Computed electron affinity and band gap of films that contain aluminium

Gathered in the table are 6 films that contain aluminium, together with their electron affinity and band gap as calculated with Quantum ESPRESSO 7.5 using PBE+D2. All crystals were first relaxed at the PBEsol level, and these structures were then used throughout.

```
crystal         crystal structure    film  electron affinity (eV)  band gap (eV)
NaLiAl2O4(010)               C2/m   7.1 Å                     2.1            3.1
Al2SbP(11-20)                 R3m   8.2 Å                     4.2            0.9
Al3P2N(11-20)                P3m1   7.2 Å                     4.0            1.6
AlSb(10-10)              wurtzite  15.1 Å                     3.8            1.0
Al2SbAs(11-20)               P3m1  10.4 Å                     4.0            1.0
AlN(10-10)               wurtzite   8.1 Å                     3.1            2.6
```

In most of these crystals a larger electron affinity is matched by a smaller band gap, although this holds as a tendency rather than a rule. One departure from the trend concerns Al3P2N(11-20) and AlSb(10-10). Although the electron affinity of Al3P2N(11-20) is larger, at 4.0 eV compared with 3.8 eV, its band gap is larger, 1.6 eV against 1.0 eV. At one end of the range of electron affinities stands Al2SbP(11-20) with 4.2 eV, at the other NaLiAl2O4(010) with 2.1 eV.